### Band gap and ionisation energy of films that contain germanium

For 12 films that contain germanium, band gap and ionisation energy were computed. The method was PBE, and the program was GPAW. The table shows the results.

| crystal | crystal structure | film | band gap (eV) | ionisation energy (eV) |
|---|---|---|---|---|
| SiGe3Sn2(010) | Cm | 6.4 Å, H-capped | 1.181 | 4.742 |
| SiGe3(11-20) | P3m1 | 4.0 Å, H-capped | 2.599 | 5.460 |
| GeSn(11-20) | R-3m | 8.8 Å, H-capped | 0.276 | 4.532 |
| GeO2(001) | Pbcn | 4.8 Å | 2.879 | 7.702 |
| Si3Ge5C2(010) | Cm | 7.3 Å | 0.332 | 4.811 |
| Si2Ge(001) | C2/m | 22.5 Å, H-capped | 0.543 | 4.361 |
| SiGe(11-20) | P3m1 | 5.9 Å, H-capped | 1.479 | 4.757 |
| SiGe2(100) | I-4m2 | 4.0 Å, H-capped | 1.991 | 4.990 |
| GeSnO4(001) | P2/c | 5.1 Å | 2.673 | 8.498 |
| SiGeO4(010) | Cc | 4.4 Å | 4.169 | 8.327 |
| Sc2GeTe4(100) | I-4m2 | 8.9 Å | 0.604 | 4.759 |
| Ge2SnTe3(11-20) | – | 13 Å, Sn at the surface | 0.186 | 4.080 |

SiGeO4(010) has the largest band gap in the table, 4.169 eV. The smallest band gap belongs to Ge2SnTe3(11-20), with 0.186 eV. Crystals with a higher ionisation energy mostly have a larger band gap as well.

Si3Ge5C2(010) does not follow this. Its ionisation energy is higher than that of SiGe3Sn2(010), 4.811 eV against 4.742 eV. Yet its band gap is smaller: 0.332 eV against 1.181 eV. 3 crystals contain oxygen. Their mean band gap is 3.240 eV. For the others it is 1.021 eV.